## Crystals that contain nickel and their Poisson's ratio, shear modulus and mean nearest-neighbour distance

For 6 crystals that contain nickel, the Poisson's ratio, shear modulus and mean nearest-neighbour distance were calculated with PBE. The calculations were run in VASP, and the results are collected in the table below.

```json
[
  {"crystal": "Ni2CuSb (Heusler)", "Poisson's ratio": 0.4134, "shear modulus (GPa)": 27, "mean nearest-neighbour distance (Å)": 2.5967},
  {"crystal": "Al3Ni2Rh (P-3m1)", "Poisson's ratio": 0.3650, "shear modulus (GPa)": 50, "mean nearest-neighbour distance (Å)": 2.5296},
  {"crystal": "AlNi (P4/mmm)", "Poisson's ratio": 0.3036, "shear modulus (GPa)": 72, "mean nearest-neighbour distance (Å)": 2.5050},
  {"crystal": "Ni2HgSi (P4/mmm)", "Poisson's ratio": 0.3598, "shear modulus (GPa)": 42, "mean nearest-neighbour distance (Å)": 2.5014},
  {"crystal": "NiSi (Pmmn)", "Poisson's ratio": 0.3312, "shear modulus (GPa)": 64, "mean nearest-neighbour distance (Å)": 2.3528},
  {"crystal": "K2NiF6 (Fm-3m)", "Poisson's ratio": 0.2847, "shear modulus (GPa)": 10, "mean nearest-neighbour distance (Å)": 2.0608}
]
```

The table shows a tendency for the Poisson's ratio to grow as the mean nearest-neighbour distance grows. The tendency does not hold for AlNi and Ni2HgSi. Of the two, AlNi has the larger mean nearest-neighbour distance, at 2.5050 Å compared with 2.5014 Å. Its Poisson's ratio, however, is lower: 0.3036 compared with 0.3598. The mean nearest-neighbour distance ranges from 2.0608 Å for K2NiF6 to 2.5967 Å for Ni2CuSb.